I calculated the band gaps of 12 crystals that contain chlorine with optB88-vdW in VASP 6.6.1. The results are in the table. Structure relaxation was done earlier, with r2SCAN. The mean atomic mass in the table is not a calculated result. It follows from the formula.

| crystal | structure | band gap (eV) | mean atomic mass (u) |
|---|---|---|---|
| K2LiSbCl6 | Fm-3m | 2.990 | 42 |
| K2NaSbCl6 | Fm-3m | 3.108 | 44 |
| K2SnCl6 | Fm-3m | 2.387 | 46 |
| K2CuSbCl6 | Fm-3m | 0.692 | 48 |
| CsRbAl2Cl6 | F-43m | 2.165 | 49 |
| K2AgSbCl6 | Fm-3m | 1.291 | 52 |
| CsRbIn2Cl6 | F-43m | 1.468 | 66 |
| Cs2SnCl6 | Fm-3m | 2.593 | 66 |
| Cd2AgCCl | Imma | 1.119 | 76 |
| Cd2AgCCl | P4mm | 1.028 | 76 |
| Cd2AgCCl | P4/mmm | 0.668 | 76 |
| CsRbTl2Cl6 | F-43m | 0.938 | 84 |

The band gap ranges from 0.668 eV for Cd2AgCCl (P4/mmm) to 3.108 eV for K2NaSbCl6. The band gap and the mean atomic mass mostly run opposite: where the band gap is larger, the mean atomic mass tends to be lower.

An exception is CsRbIn2Cl6: its band gap is larger than that of K2CuSbCl6 (1.468 eV against 0.692 eV), yet its mean atomic mass is higher (66 u against 48 u). Split the table by whether the crystals contain cadmium: the 3 that do average 0.938 eV in band gap, the others 1.959 eV. Some of these crystals exist only on paper, and calculations like these do not tell whether all of them can be made.